For 17 films that contain oxygen, the mean nearest-neighbour distance and band gap are given in the following table. The values were obtained from calculations with PBEsol in Quantum ESPRESSO 7.5.

```
crystal        crystal structure                   film  mean nearest-neighbour distance (Å)  band gap (eV)
Sr2PdO3(001)                Immm                 12.7 Å                               2.1679          0.267
ZrSiO4(100)                I-4m2                  5.6 Å                               1.7652          3.226
ZrTiO4(001)                 C2/m                  6.5 Å                               1.8835          3.622
Cr2SO3(100)                    –  9 Å, S at the surface                               1.8904          0.000
BaPbO3(100)               I4/mcm                  6.0 Å                               2.1957          0.903
SiO2(0001)                P3_221                 10.9 Å                               1.5978          3.759
SnO2(100)               P4_2/mnm                  4.8 Å                               2.0152          1.810
NbO(110)                   Pm-3m                  6.9 Å                               1.9835          0.000
LiCoO2(11-20)             P6_3mc                  5.6 Å                               1.8460          0.000
LiMoO2(11-20)               R-3m                  6.9 Å                               2.0097          0.000
TaNO(110)                 P2_1/c                 10.5 Å                               1.9885          1.728
HfO2(100)               P4_2/nmc                  7.1 Å                               2.0073          3.763
Sc2O3(100)                  C2/m                 17.2 Å                               2.0543          3.508
TiCuO2(11-20)               R-3m                  4.4 Å                               1.8738          0.000
Sr2CuO3(001)                Immm                 18.8 Å                               2.1216          0.000
WO2(001)                P4_2/mnm                  6.7 Å                               1.9292          0.000
TiO2(110)               P4_2/mnm                  9.7 Å                               1.8827          1.442
```

No clear relation between band gap and mean nearest-neighbour distance can be seen in this table. The smallest mean nearest-neighbour distance in this set, 1.5978 Å, belongs to SiO2(0001), and the largest mean nearest-neighbour distance, 2.1957 Å, belongs to BaPbO3(100).